### Crystals of space group Cm that contain nitrogen: density and estimated Vickers hardness

Below are density and estimated Vickers hardness for 7 crystals of space group Cm that contain nitrogen. The values come from PET-OMAD-S calculations run in UPET 0.3.1.

| crystal | density (g/cm³) | estimated Vickers hardness (GPa) |
|---|---|---|
| GaInN2 | 6.61 | 11 |
| GaIn3N4 | 6.76 | 9 |
| Ga3InN4 | 6.37 | 12 |
| Al2Ga3InN6 | 5.47 | 14 |
| AlGaInN3 | 5.66 | 12 |
| In5AsP2N2 | 5.74 | 5 |
| AlGa5N6 | 5.66 | 16 |

Of all entries, GaIn3N4 shows the highest density (6.76 g/cm³) and Al2Ga3InN6 the lowest (5.47 g/cm³). Estimated Vickers hardness and density tend to move in opposite directions. A higher estimated Vickers hardness usually comes with a lower density. Against the trend, GaInN2 has a higher estimated Vickers hardness than In5AsP2N2, 11 GPa against 5 GPa, and a density that is higher, 6.61 g/cm³ against 5.74 g/cm³. Averaged over the 3 crystals that contain aluminium, the density comes to 5.60 g/cm³. Over the others it comes to 6.37 g/cm³.